The table gives calculated values of the densities of states at the Fermi level for 12 crystals that contain indium. The calculations were done in VASP with PBEsol. It should be said that the mean atomic mass is taken from the formula and not from the calculations.

| crystal | DOS at the Fermi level (states/eV per atom) | mean atomic mass (u) |
|---|---|---|
| Ti4In2NO (P-3m1) | 0.713 | 56.39 |
| V4In2BO (P-3m1) | 0.722 | 57.53 |
| Co3InN (Pm-3m) | 0.619 | 61.13 |
| InSi (rock salt) | 0.487 | 71.45 |
| GaInSbN (P3m1) | 0.237 | 80.08 |
| AlInSn4C2 (P-6m2) | 0.322 | 80.08 |
| In2O (Pn-3m) | 0.486 | 81.88 |
| Ga3In5 (C2/m) | 0.417 | 97.91 |
| GaInSb2 (R3m) | 0.013 | 107.02 |
| InTlSbN (P3m1) | 0.438 | 113.74 |
| In4Sb3I3 (P2/m) | 0.335 | 120.53 |
| GaInBi2 (R3m) | 0.115 | 150.63 |

- As a rough trend, the density of states at the Fermi level is lower for crystals whose mean atomic mass is higher.
- InTlSbN departs from this tendency: its mean atomic mass is higher than that of GaInSbN (113.74 u against 80.08 u), yet its density of states at the Fermi level is higher (0.438 states/eV per atom against 0.237 states/eV per atom).
- The density of states at the Fermi level ranges from 0.013 states/eV per atom for GaInSb2 up to 0.722 states/eV per atom for V4In2BO.